Table of maximum gap near the Fermi level, defect formation energy and outward shift of the neighbours for nitrogen vacancies in crystals that contain nitrogen

Using VASP at the PBEsol level, we calculated the maximum gap near the Fermi level, defect formation energy and outward shift of the neighbours of 11 nitrogen vacancies in crystals that contain nitrogen. The results are tabulated below.

| crystal | crystal structure | defect | max. gap near the Fermi level (eV) | defect formation energy (eV) | mean outward shift of neighbours (Å) |
|---|---|---|---|---|---|
| Sc2GaN3 | P-3m1 | N vacancy (next to 6 Sc), −0.5% biaxial strain in the (0001) plane, cell of 23 atoms | 0.26 | 4.291 | 0.05 |
| ScAlN2 | P4/mmm | N vacancy (next to 2 Al and 4 Sc), cell of 31 atoms | 0.28 | 3.688 | 0.05 |
| Sc3In2N5 | R-3m | N vacancy (next to 6 In), cell of 29 atoms | 0.34 | 1.514 | 0.02 |
| GaInN2 | P3m1 | N vacancy (site 1 of 6), cell of 35 atoms | 0.47 | 1.285 | −0.10 |
| Sc2AlIn2N5 | C2/m | N vacancy (next to 2 In and 4 Sc), cell of 29 atoms | 0.66 | 2.545 | −0.01 |
| GaIn3N4 | P3m1 | N vacancy (site 2 of 4), cell of 31 atoms | 0.68 | 1.477 | −0.08 |
| Sc3AlIn2N6 | Cm | N vacancy (next to 4 In and 2 Sc), cell of 35 atoms | 0.78 | 2.143 | 0.00 |
| Si2GeN4 | Pm | N vacancy (site 7 of 8), cell of 27 atoms | 0.97 | 2.583 | −0.13 |
| Si3Ge3N8 | Pm | N vacancy (site 2 of 8), cell of 27 atoms | 1.48 | 4.412 | −0.10 |
| Ga3In2N5 | C2 | N vacancy (site 1 of 3), cell of 29 atoms | 1.53 | 2.877 | 0.00 |
| BaC2S2N2 | C2/c | N vacancy, cell of 27 atoms | 2.34 | 3.618 | −0.81 |

There is a broad tendency for a larger maximum gap near the Fermi level to go with a smaller outward shift of the neighbours. The N vacancy in Ga3In2N5 and the N vacancy in GaInN2 go against this tendency. The N vacancy in Ga3In2N5 has the larger maximum gap near the Fermi level (1.53 eV against 0.47 eV), yet its outward shift of the neighbours is larger (0.00 Å against −0.10 Å). The largest maximum gap near the Fermi level in the table belongs to the N vacancy in BaC2S2N2, at 2.34 eV, and the smallest to the N vacancy in Sc2GaN3, at 0.26 eV.

The defects are neutral, and their energies are for atoms exchanged with the pure elements.